## A look at lattice parameter c and effective electron mass in crystals of space group C222

Here are 8 crystals of space group C222, each with its lattice parameter c and effective electron mass. The numbers come from calculations with LDA, run in VASP 6.6.1.

| crystal | c (Å) | electron mass (mₑ) |
|---|---|---|
| TiGe2O6 | 6.02 | 1.4 |
| Si2GeO6 | 5.65 | 0.5 |
| Zr2HfTiO8 | 5.53 | 0.8 |
| ZrGe2O6 | 6.21 | 0.7 |
| Ge2SnO6 | 6.10 | 0.4 |
| HfSi2O6 | 5.95 | 0.6 |
| Zr3HfO8 | 5.61 | 0.6 |
| HfTi3O8 | 5.37 | 0.6 |

Knowing the lattice parameter c of a crystal here says little about its effective electron mass. The effective electron mass spans a range from 0.4 mₑ for Ge2SnO6 to 1.4 mₑ for TiGe2O6.